# Calculated formation energy and volume per atom of crystals of space group P3m1

For 8 crystals of space group P3m1, the formation energy and volume per atom were calculated with HSE06, using VASP. The table collects the results.

```
crystal,formation energy (eV/atom),volume per atom (Å³)
MgZn2Te3,-0.74,30.48
CdHgSeS,-0.49,27.51
CdS,-0.75,25.55
SiSn3O8,-1.67,25.03
Mn5HgSe2S4,-0.95,24.52
Al6SbAs4P,-0.56,23.45
Mg2ZnAs2,-0.59,20.06
Al5InN6,-1.22,11.16
```

Of all entries, CdHgSeS shows the highest formation energy and SiSn3O8 the lowest formation energy. Sorting by formation energy leaves the volume per atom without a recognisable pattern.